### The surface energy and mean nearest-neighbour distance of films with (110) faces that contain tungsten

For 16 films with (110) faces that contain tungsten, the table gives the surface energy and mean nearest-neighbour distance as calculated with PET-MAD-S 1.6. The calculations were run in UPET.

| crystal | crystal structure | film | surface energy (J/m²) | mean nearest-neighbour distance (Å) |
|---|---|---|---|---|
| W(110) | bcc | 11.3 Å | 3.517 | 2.69 |
| W2Mo(110) | Cmme | 5.1 Å | 3.495 | 2.51 |
| WMo4(110) | I4/m | 14.8 Å | 3.250 | 2.67 |
| WMo(110) | CsCl type | 8.9 Å | 3.236 | 2.66 |
| PtW(110) | P4/mmm | 11.6 Å | 3.046 | 2.65 |
| Ta3WMo2(110) | P4/mmm | 6.8 Å | 2.980 | 2.73 |
| Nb3W(110) | Fm-3m | 4.6 Å | 2.534 | 2.65 |
| W6C5(110) | C2/m | 8.7 Å | 2.361 | 2.03 |
| WSi2(110) | I4/mmm | 15.9 Å | 2.237 | 2.55 |
| WMoSi3Ge(110) | P4mm | 9.1 Å | 2.007 | 2.54 |
| WGe2(110) | I4/mmm | 9.4 Å | 1.516 | 2.59 |
| TiTa2W2C5(110) | I4/mmm | 4.4 Å | 1.451 | 2.16 |
| Al4CuW(110) | Cmme | 4.5 Å | 1.446 | 2.48 |
| WP2(110) | C2/m | 8.7 Å | 1.437 | 2.36 |
| WAs2(110) | C2/m | 9.3 Å | 1.215 | 2.54 |
| NbWC2(110) | P4/mmm | 6.6 Å | 1.008 | 2.14 |

The mean nearest-neighbour distance mostly follows the surface energy, so that a higher surface energy tends to come with a larger mean nearest-neighbour distance. WAs2(110) and W6C5(110) are one counterexample. The surface energy of W6C5(110) (2.361 J/m²) is higher than that of WAs2(110) (1.215 J/m²), but the mean nearest-neighbour distance of W6C5(110) (2.03 Å) is smaller than that of WAs2(110) (2.54 Å). At 3.517 J/m², the surface energy of W(110) is the highest in this set, while NbWC2(110) has the lowest surface energy, 1.008 J/m².